### Table of minimum direct gap and effective electron mass for crystals that contain magnesium

I calculated the minimum direct gap and effective electron mass of 17 crystals that contain magnesium with WC in FLEUR, and the table below lists the results. I used structures relaxed with PBEsol as input for these calculations. The mean atomic mass is not a result of the calculations. It follows directly from the formula.

```
crystal          structure  minimum direct gap (eV)  electron mass (mₑ)  mean atomic mass (u)
CaMg2Bi2             P-3m1                     0.52               0.041                 101.3
MgHgS2               P-4m2                     1.05               0.143                  72.3
MgZn5O6                 Cm                     1.06               0.182                  37.3
CaMgGe        half-Heusler                     1.14               0.331                  45.7
MgZn2O3               P3m1                     1.20               0.205                  33.8
SrMgFeH6             F-43m                     1.48               0.872                  19.3
MgZnSe2              P-4m2                     1.71               0.136                  61.9
MgTiO3    cubic perovskite                     2.31               0.320                  24.0
MgTe           zinc blende                     2.33               0.165                  76.0
MgSe           zinc blende                     2.50               0.185                  51.6
MgSe              wurtzite                     2.50               0.186                  51.6
Mg2ZnO3              P-3m1                     3.17               0.309                  27.0
MgTiO3                 R3m                     3.25               0.438                  24.0
MgO               wurtzite                     3.37               0.340                  20.2
MgS              rock salt                     3.73               0.344                  28.2
K2MgHfO4              C2/m                     3.77               0.754                  43.1
MgO              rock salt                     4.63               0.346                  20.2
```

As a rule, a larger effective electron mass goes with a lower mean atomic mass in this table. Compare K2MgHfO4 with MgTiO3 (cubic perovskite): the first has the larger effective electron mass (0.754 mₑ against 0.320 mₑ) and still the higher mean atomic mass (43.1 u against 24.0 u).